## Calculated band gap, effective hole mass and electronic permittivity of crystals of three elements

This table gives the band gap, effective hole mass and electronic permittivity of 6 crystals of three elements. All values were calculated with PBEsol using VASP.

\begin{tabular}{lrrrr}
\hline
crystal & structure & band gap (eV) & hole mass (mₑ) & electronic relative permittivity \\
\hline
LuGaO3 & R-3c & 3.75 & 1.1 & 4.638 \\
Li8Se3S & Pm-3m & 2.81 & 0.6 & 4.319 \\
NaTlCl2 & P4/mmm & 2.73 & 0.9 & 4.209 \\
SiGe3O8 & Immm & 2.26 & 1.3 & 4.120 \\
CsRbO & half-Heusler & 1.60 & 2.3 & 4.056 \\
Ca3PbF8 & Pm-3m & 4.94 & 2.2 & 2.601 \\
\hline
\end{tabular}

There is a general tendency for the effective hole mass to be smaller when the electronic permittivity is higher. This does not hold for LuGaO3 and Li8Se3S. Although the electronic permittivity of LuGaO3 is higher (4.638 compared with 4.319), its effective hole mass of 1.1 mₑ is larger than the 0.6 mₑ of Li8Se3S. CsRbO has the largest effective hole mass in the table, at 2.3 mₑ, while the smallest effective hole mass, 0.6 mₑ, belongs to Li8Se3S.